**Calculated band gap and shortest interatomic distance of crystals that contain titanium**

Using LDA in the unnamed plane-wave code, we calculated the band gap and shortest interatomic distance of 7 crystals that contain titanium, and the results are collected in the table below. Unlike the other columns, the mean atomic mass was not calculated but simply read off the chemical formula.

```
crystal                    band gap (eV)  shortest distance (Å)  mean atomic mass (u)
TiC (rock salt)                     0.00                   2.13                 29.94
TiB2 (P6/mmm)                       0.00                   1.73                 23.16
TiAl (P4/mmm)                       0.00                   2.77                 37.42
BaTiO3 (cubic perovskite)           1.83                   1.97                 46.64
SrTiO3 (cubic perovskite)           1.85                   1.93                 36.70
TiO2 (rutile)                       1.86                   1.93                 26.62
TiO2 (anatase)                      2.08                   1.91                 26.62
```

For shortest interatomic distance, TiAl sits at the upper end of the table with 2.77 Å and TiB2 at the lower end with 1.73 Å. Where the mean atomic mass is higher, the shortest interatomic distance is usually larger as well. One pair that breaks the pattern is BaTiO3 and TiC. Although BaTiO3 has a higher mean atomic mass (46.64 u, compared with 29.94 u for TiC), its shortest interatomic distance is smaller (1.97 Å, compared with 2.13 Å). The mean atomic mass of TiAl (37.42 u) is close to that of SrTiO3 (36.70 u), but the shortest interatomic distance is not: 2.77 Å for TiAl, 1.93 Å for SrTiO3.